**Results for crystals of space group Pmm2: density, minimum direct gap and volume per atom**

PBE calculations in VASP gave the density, minimum direct gap and volume per atom listed here for 17 crystals of space group Pmm2.

<table>
<tr><th>crystal</th><th>density (g/cm³)</th><th>minimum direct gap (eV)</th><th>volume per atom (Å³)</th></tr>
<tr><td>ZrHf2SnO8</td><td>8.35</td><td>2.4</td><td>11.5</td></tr>
<tr><td>Sr2HfTiO6</td><td>6.18</td><td>2.9</td><td>13.4</td></tr>
<tr><td>HfTiPb2Se6</td><td>6.15</td><td>0.6</td><td>30.1</td></tr>
<tr><td>CdPb3Te3S</td><td>5.64</td><td>0.9</td><td>42.3</td></tr>
<tr><td>Sr2ZrSnO6</td><td>5.61</td><td>2.7</td><td>14.2</td></tr>
<tr><td>Ca2TaBiO6</td><td>5.49</td><td>2.1</td><td>17.1</td></tr>
<tr><td>BaCaZr2O6</td><td>5.10</td><td>3.5</td><td>14.8</td></tr>
<tr><td>Ga3InAs3P</td><td>4.94</td><td>0.2</td><td>24.4</td></tr>
<tr><td>MgZn3Te4</td><td>4.93</td><td>1.3</td><td>30.8</td></tr>
<tr><td>Mg2CdHgSe4</td><td>4.93</td><td>0.9</td><td>28.5</td></tr>
<tr><td>In6AsP5</td><td>4.72</td><td>0.2</td><td>26.9</td></tr>
<tr><td>ScAl2InN4</td><td>4.62</td><td>1.2</td><td>12.1</td></tr>
<tr><td>MgZn3Se4</td><td>4.55</td><td>1.4</td><td>24.4</td></tr>
<tr><td>Ga6AsP5</td><td>4.21</td><td>1.2</td><td>21.3</td></tr>
<tr><td>AlIn3P4</td><td>4.13</td><td>1.0</td><td>24.9</td></tr>
<tr><td>Al4Sb3P</td><td>3.79</td><td>0.7</td><td>27.6</td></tr>
<tr><td>MgZn3S4</td><td>3.46</td><td>2.3</td><td>20.9</td></tr>
</table>

In most pairs of crystals, the one with the larger minimum direct gap had the smaller volume per atom. MgZn3Te4 and Ga3InAs3P did not fit the tendency. MgZn3Te4 had the larger minimum direct gap, 1.3 eV against 0.2 eV, and still the larger volume per atom, 30.8 Å³ against 24.4 Å³.

Another exception was found for MgZn3S4 and ScAl2InN4. The minimum direct gap of MgZn3S4 was larger (2.3 eV against 1.2 eV for ScAl2InN4), but its volume per atom of 20.9 Å³ was larger than the 12.1 Å³ of ScAl2InN4. Averaged over the 5 crystals that contain oxygen, the minimum direct gap was 2.7 eV. For the rest it was 1.0 eV.